The table lists density of states near the Fermi level, mean nearest-neighbour distance, formation energy and density for 8 crystals of two elements. All values were calculated with HSE06 in the unnamed plane-wave code.

| crystal | structure | DOS within 0.2 eV of the Fermi level (states/eV per atom) | mean nearest-neighbour distance (Å) | formation energy (eV/atom) | density (g/cm³) |
|---|---|---|---|---|---|
| In4C3 | R-3m | 0.0 | 2.23 | 0.966 | 7.0 |
| CoGe2 | fluorite | 0.4 | 2.41 | 0.049 | 7.8 |
| TaAu3 | P4/mmm | 0.4 | 2.88 | -0.045 | 18.4 |
| VMo7 | P4/mmm | 0.5 | 2.69 | -0.064 | 9.9 |
| Ti2Al | P6_3/mmc | 0.7 | 2.66 | -0.351 | 4.2 |
| Al3Pt | P6_3/mmc | 0.4 | 2.51 | -0.589 | 7.3 |
| LuTe | WC type | 0.8 | 3.06 | -1.289 | 9.0 |
| Zr2N | CdI2 type | 0.6 | 2.27 | -1.306 | 6.7 |

Sort the rows by formation energy, and the density of states near the Fermi level mostly falls. One exception is VMo7. Its formation energy is higher than that of Al3Pt, -0.064 eV/atom against -0.589 eV/atom. Yet its density of states near the Fermi level is higher, 0.5 states/eV per atom against 0.4 states/eV per atom. The formation energy ranges from -1.306 eV/atom for Zr2N to 0.966 eV/atom for In4C3.